Table of minimum direct gaps for crystals that contain magnesium

We calculate the minimum direct gaps of 14 crystals that contain magnesium with TPSS, using VASP 6.6.1, and collect the results in the table below. You start from structures that were already relaxed with r2SCAN. The formula alone fixes the mean atomic mass, so this column does not come from the calculations.

| crystal | structure | minimum direct gap (eV) | mean atomic mass (u) |
|---|---|---|---|
| MgSiSb2O8 | Amm2 | 1.402 | 35.33 |
| LaLuMgO4 | I4mm | 3.030 | 57.45 |
| Mg6Te4SeS | P3 | 2.277 | 63.94 |
| MgAg2SnSe4 | I-42m | 0.240 | 84.33 |
| MgSiAs2O8 | Amm2 | 2.558 | 27.52 |
| Mg4HfTiO8 | P222_1 | 3.746 | 32.25 |
| Mg3ZnS4 | P3m1 | 2.934 | 33.32 |
| Mg2CdWSe6 | Imm2 | 0.390 | 81.87 |
| Mg8Se5S3 | R3m | 2.921 | 42.84 |
| MgCuP | P4/nmm | 0.504 | 39.61 |
| SrMg2AsP | P4mm | 1.838 | 48.43 |
| MgZn5Se3S3 | P3m1 | 1.813 | 57.02 |
| Mg3Sb2 | Pn-3m | 0.646 | 63.29 |
| Mg2Hg3O5 | Imm2 | 0.425 | 73.04 |

You can see a tendency for the minimum direct gap to be smaller where the mean atomic mass is higher. The tendency breaks for LaLuMgO4 and MgSiSb2O8. With 57.45 u against 35.33 u, the mean atomic mass of LaLuMgO4 is higher, yet its minimum direct gap (3.030 eV) is larger than that of MgSiSb2O8 (1.402 eV).

The minimum direct gap ranges from 0.240 eV for MgAg2SnSe4 up to 3.746 eV for Mg4HfTiO8. Mg6Te4SeS and Mg3Sb2 have nearly the same mean atomic mass (63.94 u and 63.29 u) but clearly different minimum direct gaps: 2.277 eV and 0.646 eV.